Table of mean nearest-neighbour distances for crystals of three elements

Ran 14 crystals of three elements in VASP with PBE. The table lists the resulting mean nearest-neighbour distances. Mean atomic mass was taken from the chemical formula. No calculation involved.

| crystal | structure | mean atomic mass (u) | mean nearest-neighbour distance (Å) |
|---|---|---|---|
| SiGe5Sb8 | Pm | 97.52 | 2.6818 |
| V3Al2Mo3 | Pmm2 | 61.83 | 2.6153 |
| ScNbSi2 | Pmc2_1 | 48.51 | 2.5453 |
| Al5Co2Ru3 | P2/m | 55.60 | 2.5264 |
| AlNiPt | P3m1 | 93.58 | 2.4902 |
| Al3Co2Ag2 | Cm | 59.22 | 2.4856 |
| ZnSnP2 | P-4m2 | 61.51 | 2.4344 |
| Ga2SeS | Pmn2_1 | 62.62 | 2.4171 |
| YIn5N6 | C2/m | 62.25 | 2.3307 |
| LaScO3 | I4/mcm | 46.37 | 2.1618 |
| TiNbN | Pmn2_1 | 51.59 | 2.1013 |
| CdCo2O3 | P3m1 | 46.38 | 1.9914 |
| GeSnO4 | P2_12_12 | 42.56 | 1.9450 |
| ScAl3O6 | P-3m1 | 22.19 | 1.9089 |

Sorting by mean nearest-neighbour distance roughly sorts by mean atomic mass too. A larger mean nearest-neighbour distance mostly goes with a higher mean atomic mass. Compare ScNbSi2 and YIn5N6. ScNbSi2 has the larger mean nearest-neighbour distance, 2.5453 Å against 2.3307 Å. But its mean atomic mass is lower, 48.51 u against 62.25 u. Another exception: Al5Co2Ru3 against Ga2SeS. The mean nearest-neighbour distance of Al5Co2Ru3 is larger, 2.5264 Å against 2.4171 Å. Its mean atomic mass is still lower, 55.60 u against 62.62 u. Largest value of mean nearest-neighbour distance is for SiGe5Sb8 (2.6818 Å). Smallest is for ScAl3O6 (1.9089 Å).